### Debye temperature, elastic constant C13, bulk modulus and elastic constant C44 for a set of crystals that contain molybdenum

Below are 9 crystals that contain molybdenum. Their Debye temperature, elastic constant C13, bulk modulus and elastic constant C44 come from MACE-MPA-0 calculations run in MACE 0.3.16.

```
crystal,elastic Debye temperature (K),C13 (GPa),bulk modulus (GPa),C44 (GPa)
Nb5Mo3 (P4/mmm),297.37,131.0,217.0,22.1
CoMoSi4 (P4/mmm),592.13,145.2,236.8,69.6
ZrTiMoN3 (I4mm),572.21,149.1,249.8,71.1
CoNiMoSi6 (I4mm),479.54,152.2,161.9,103.1
Ti3Mo2N5 (I4/mmm),585.60,170.4,294.6,56.4
TaNbMo6 (P4/mmm),404.79,181.0,291.0,74.4
Ta4WMo5 (P4/mmm),342.13,185.1,290.2,64.4
MoN (NiAs type),404.78,282.4,358.7,47.7
TaMoC2 (P-3m1),590.16,309.7,405.9,174.8
```

As a tendency, the crystals with the higher elastic constants C13 are also those with the higher bulk moduli, with some exceptions. One case against the tendency: CoNiMoSi6 has an elastic constant C13 of 152.2 GPa and CoMoSi4 one of 145.2 GPa, but the bulk modulus of CoNiMoSi6 (161.9 GPa) is lower than that of CoMoSi4 (236.8 GPa). The same holds for Ta4WMo5 against Ti3Mo2N5. With 185.1 GPa, the elastic constant C13 of Ta4WMo5 is higher than that of Ti3Mo2N5 (170.4 GPa), and still the bulk modulus of Ta4WMo5, 290.2 GPa, is lower than that of Ti3Mo2N5, 294.6 GPa.